Below are mean nearest-neighbour distance and band gap of 12 sheets that contain selenium. None of the values is measured. They were computed in CP2K 2026.2 with PBE.

```
crystal	mean nearest-neighbour distance (Å)	band gap (eV)
ZrHfSeSO4	2.025	0.79
Fe4SeS3	2.190	0.00
PdPt2SeS5	2.419	1.39
Hf2ReSe3S3	2.481	0.00
TaSeS	2.519	0.00
TiSnSe2S2	2.521	0.00
ReTeSe	2.579	0.00
ZrTi2Se6	2.581	0.00
Ta2Nb2Te4Se3S	2.621	0.00
WMoTe2Se2	2.630	0.18
ZrHf3Sn4Se16	2.713	0.00
Sc3Sb3Te6SeS2	2.867	0.84
```

No clear trend links the band gap to the mean nearest-neighbour distance here. The largest mean nearest-neighbour distance belongs to Sc3Sb3Te6SeS2, at 2.867 Å. The smallest belongs to ZrHfSeSO4, at 2.025 Å.